# Computed ionisation energy and mean nearest-neighbour distance of films with (11-20) faces

For 9 films with (11-20) faces, the following table gives the ionisation energy and mean nearest-neighbour distance. These values come from calculations with PBEsol, carried out in GPAW 26.7.0.

```
crystal	crystal structure	film	ionisation energy (eV)	mean nearest-neighbour distance (Å)
BaPbS2(11-20)	R-3m	4.3 Å	4.25	2.730
Zn3BeSeS3(11-20)	P3m1	3.7 Å	6.38	2.172
AlBN2(11-20)	P3m1	5.7 Å	5.13	1.548
Al3BiSbAs(11-20)	P3m1	4.3 Å	5.14	2.540
Cd2TeS(11-20)	R3m	6.5 Å	5.51	2.547
Si2GeC(11-20)	P3m1	6.9 Å	4.63	2.050
In3As2P(11-20)	P3m1	4.3 Å	5.20	2.539
ZnCdSe2(11-20)	R3m	6.2 Å	5.68	2.449
SrZn2P2(11-20)	P-3m1	4.0 Å	4.15	2.462
```

The ionisation energy does not appear to follow the mean nearest-neighbour distance in any clear way for these crystals. Although ZnCdSe2(11-20) and SrZn2P2(11-20) hardly differ in mean nearest-neighbour distance (2.449 Å and 2.462 Å), they are clearly apart in ionisation energy, the values being 5.68 eV for ZnCdSe2(11-20) and 4.15 eV for SrZn2P2(11-20). The ionisation energy ranges from 4.15 eV for SrZn2P2(11-20) up to 6.38 eV for Zn3BeSeS3(11-20), so these two crystals mark the lowest and the highest ionisation energy in the table.